We begin with a table of 15 crystals that contain yttrium and their volume per atom, formation energy and effective electron mass. The values come from calculations with r2SCAN, carried out in VASP 6.6.1.

| crystal | structure | volume per atom (Å³) | formation energy (eV/atom) | electron mass (mₑ) |
|---|---|---|---|---|
| YIn5N6 | P-3m1 | 12.996 | −0.30 | 0.12 |
| Y2GaIn3N6 | Cm | 15.672 | −0.69 | 0.24 |
| NaYSn2O6 | P4/mmm | 12.842 | −2.26 | 0.26 |
| YSc6InN8 | C2/m | 12.052 | −1.86 | 0.31 |
| YSc4InN6 | P2/m | 12.202 | −1.77 | 0.31 |
| Y6Sc4GaInN12 | C2/m | 13.201 | −1.66 | 0.31 |
| Y2ScInN4 | Cccm | 13.402 | −1.51 | 0.34 |
| YTlTe2 | I4/mcm | 36.115 | −1.05 | 0.34 |
| RbYTeO | Pmm2 | 33.660 | −2.01 | 0.41 |
| LuYSiGeO7 | P1 | 13.339 | −3.19 | 0.46 |
| La2YAl3O9 | P4/mmm | 10.551 | −3.65 | 0.53 |
| YVSe4 | I4_1/amd | 27.794 | −1.20 | 0.57 |
| La2Y2Al2O9 | P3m1 | 13.022 | −3.25 | 0.73 |
| LaLuY2O6 | Pm | 14.069 | −3.81 | 1.19 |
| Y12SiO20 | I23 | 12.516 | −3.65 | 3.04 |

The effective electron mass ranges from 0.12 mₑ for YIn5N6 to 3.04 mₑ for Y12SiO20. Crystals with a larger effective electron mass tend to have a lower formation energy. We should not read too much into this tendency. For YVSe4 the effective electron mass is 0.57 mₑ and for NaYSn2O6 it is 0.26 mₑ, so YVSe4 has the larger effective electron mass. Its formation energy, however, is higher, at −1.20 eV/atom against −2.26 eV/atom. The 7 crystals that contain oxygen have a mean effective electron mass of 0.95 mₑ, while the others average 0.32 mₑ.